Mean nearest-neighbour distance, density of states near the Fermi level and minimum optical phonon frequency across crystals of space group P-6m2

Using the unnamed code with rVV10, we calculated the mean nearest-neighbour distance, density of states near the Fermi level and minimum optical phonon frequency of 11 crystals of space group P-6m2. The table summarises these values. Unlike the other columns, the mean atomic mass needs no calculation of the crystal. The formula fixes it.

| crystal | mean atomic mass (u) | mean nearest-neighbour distance (Å) | DOS within 0.2 eV of the Fermi level (states/eV per atom) | min. optical phonon at Γ (cm⁻¹) |
|---|---|---|---|---|
| NbTeS | 84.2 | 2.681 | 1.2 | 20.5 |
| NbRuS4 | 53.7 | 2.454 | 0.8 | 24.1 |
| TiWTe2S2 | 91.8 | 2.637 | 0.7 | 20.5 |
| PtMoSe4 | 101.2 | 2.590 | 0.6 | 18.9 |
| ReSnS4 | 72.2 | 2.533 | 0.4 | 26.6 |
| Al2B2SbN3 | 29.9 | 2.199 | 0.5 | −414.0 |
| NbSbS4 | 57.2 | 2.607 | 0.7 | 19.8 |
| TaNbS4 | 67.0 | 2.502 | 0.9 | 28.9 |
| TaSnS4 | 71.3 | 2.573 | 0.6 | −57.4 |
| InBN2 | 38.4 | 1.887 | 0.1 | −277.0 |
| NbFeTe2Se2 | 93.6 | 2.656 | 0.9 | 14.2 |

Crystals with a higher mean atomic mass mostly have a larger mean nearest-neighbour distance as well, although this is a tendency rather than a strict rule. An exception appears with PtMoSe4 and NbTeS. The mean nearest-neighbour distance of PtMoSe4 is smaller (2.590 Å, against 2.681 Å for NbTeS), even though PtMoSe4 has the higher mean atomic mass (101.2 u, against 84.2 u). A similar case involves ReSnS4 and NbSbS4. Comparing the two, ReSnS4 has the higher mean atomic mass at 72.2 u, whereas NbSbS4 has 57.2 u. Even so, the mean nearest-neighbour distance of ReSnS4 is smaller than that of NbSbS4, 2.533 Å against 2.607 Å. The mean nearest-neighbour distance ranges from 1.887 Å for InBN2 up to 2.681 Å for NbTeS.

When reading the phonon table, keep in mind that a negative frequency is the usual way of writing an imaginary one. An imaginary frequency indicates that the structure, in this form, is not stable.